Calculated band gaps of crystals that contain bismuth

For this exercise, 7 crystals that contain bismuth were calculated with r2SCAN in GPAW, and the table gives their band gaps. The structures were not relaxed with the same method: that step was done earlier with PBE. The mean atomic mass is taken from the formula, not computed in the calculations.

| crystal | structure | mean atomic mass (u) | band gap (eV) |
|---|---|---|---|
| ScAlBi2O6 | P4/mmm | 58.59 | 1.3 |
| Ba2NaLiBi2 | P-62m | 120.42 | 0.9 |
| Ba2SrBiP | P4/mmm | 120.45 | 0.0 |
| Cs2InBiBr6 | Fm-3m | 106.90 | 1.0 |
| Al2BiAs | R3m | 84.47 | 0.0 |
| Zr4Co4BiSb3 | P-43m | 97.91 | 1.2 |
| LaAl2BiO6 | P4/mmm | 49.78 | 3.4 |

Crystals with a higher mean atomic mass mostly have a smaller band gap. Not every pair follows this. Although Cs2InBiBr6 has a higher mean atomic mass than Al2BiAs (106.90 u against 84.47 u), its band gap is larger (1.0 eV against 0.0 eV).